Point defects in crystals that contain nitrogen and their calculated defect formation energy, maximum shift of a host atom and outward shift of the neighbours

The table below lists the defect formation energy, maximum shift of a host atom and outward shift of the neighbours of 11 point defects in crystals that contain nitrogen, calculated with PET-OMat-S in UPET.

| crystal | crystal structure | defect | defect formation energy (eV) | max. shift of a host atom (Å) | mean outward shift of neighbours (Å) |
|---|---|---|---|---|---|
| InTlN2 | P3m1 | Tl-on-In antisite (site 2 of 2), cell of 32 atoms | 1.7 | 0.1 | 0.07 |
| V3Mn3Ga2N2 | P-4m2 | Mn-on-Ga antisite (next to 4 Mn and 8 V), cell of 40 atoms | 0.4 | 0.3 | -0.11 |
| Hf2Ti2C3N | R3m | C-on-N antisite, cell of 32 atoms | 1.9 | 0.0 | -0.01 |
| Si2GeN4 | P2_1/m | Si-on-Ge antisite, cell of 28 atoms | -2.4 | 0.1 | -0.08 |
| Hf3Nb2CN4 | R-3m | Nb vacancy, cell of 39 atoms | 2.0 | 0.2 | 0.02 |
| ZnGeN2 | R3m | Ge vacancy, cell of 27 atoms | 4.6 | 0.5 | 0.32 |
| Ga3InN4 | P3m1 | N vacancy (site 1 of 4), cell of 31 atoms | 0.8 | 0.2 | -0.05 |
| YScN2 | P4/mmm | Sc-on-Y antisite, cell of 32 atoms | -0.5 | 0.1 | -0.06 |
| HfTi5N6 | C2/m | Ti vacancy (site 2 of 3), cell of 23 atoms | 3.4 | 0.1 | 0.07 |
| YAl4GaN6 | Cm | Ga-on-Al antisite (site 4 of 4), cell of 36 atoms | 1.9 | 0.1 | 0.06 |
| AlSnHN2 | P-6m2 | Sn-on-Al antisite, cell of 30 atoms | 2.6 | 0.2 | 0.15 |

In most cases, a higher defect formation energy is accompanied by a larger outward shift of the neighbours. Compared with the Tl-on-In antisite in InTlN2, the Nb vacancy in Hf3Nb2CN4 has the higher defect formation energy (2.0 eV against 1.7 eV) and nevertheless the smaller outward shift of the neighbours (0.02 Å against 0.07 Å), contrary to the tendency. The largest outward shift of the neighbours in the table belongs to the Ge vacancy in ZnGeN2, at 0.32 Å, while the smallest is that of the Mn-on-Ga antisite in V3Mn3Ga2N2, at -0.11 Å.

Only neutral defects are treated, with energies defined relative to the pure elements as the source and sink of atoms.